Results for crystals that contain gold: effective electron mass and volume per atom

The table lists the effective electron mass and volume per atom of 8 crystals that contain gold, calculated with PBEsol in the unnamed code.

```
crystal	electron mass (mₑ)	volume per atom (Å³)
Zr2CoAuSn2 (R3m)	1.16	20.27
KNa2AuO2 (I4mm)	1.01	18.14
AgAuRe2O8 (I-4)	0.78	13.59
Zr2AuIrSn2 (R3m)	0.61	21.55
La3Au3As4 (I-43d)	0.32	22.90
Au4BrCl3 (Imm2)	0.17	25.45
Au2BrCl (I4_1md)	0.17	26.19
AlAuS2 (I-42d)	0.14	20.41
```

Au2BrCl has the largest volume per atom in the table at 26.19 Å³, while AgAuRe2O8 has the smallest at 13.59 Å³. In most cases, the effective electron mass is smaller where the volume per atom is larger. Zr2CoAuSn2 departs from this trend: its volume per atom of 20.27 Å³ exceeds the 13.59 Å³ of AgAuRe2O8, yet its effective electron mass of 1.16 mₑ is larger than the 0.78 mₑ of AgAuRe2O8. A further exception is La3Au3As4: its volume per atom is larger than that of AlAuS2 (22.90 Å³ against 20.41 Å³), yet its effective electron mass is larger (0.32 mₑ against 0.14 mₑ). Although Zr2CoAuSn2 and AlAuS2 share almost the same volume per atom (20.27 Å³, 20.41 Å³), their effective electron masses differ clearly, at 1.16 mₑ and 0.14 mₑ.